## Crystals of two elements: calculated bulk modulus and volume per atom

I ran r2SCAN calculations in the unnamed plane-wave code for 9 crystals of two elements, and the table below gives the bulk modulus and volume per atom that came out of them.

```
crystal,structure,bulk modulus (GPa),volume per atom (Å³)
AlAg,R-3m,102.03,16.4
Au3Pt,Cu3Au type,178.53,16.9
Cu3Ag,Cu3Au type,142.84,12.9
WO2,Pa-3,314.57,10.2
SiGe,zinc blende,84.28,21.3
YAu,CsCl type,95.00,23.0
ZnAu,CsCl type,135.70,15.6
MgSc,CsCl type,52.15,23.3
Nb3Al5,P4/mmm,142.57,16.3
```

- The largest volume per atom belongs to MgSc and the smallest volume per atom belongs to WO2, with values of 23.3 Å³ and 10.2 Å³.
- The volume per atom tends to move opposite to the bulk modulus, in the sense that crystals whose bulk modulus is higher mostly have a smaller volume per atom.
- Not every pair fits, though. Au3Pt has a bulk modulus of 178.53 GPa and ZnAu one of 135.70 GPa, so Au3Pt is the one with the higher bulk modulus, and still its volume per atom of 16.9 Å³ is larger than the 15.6 Å³ of ZnAu.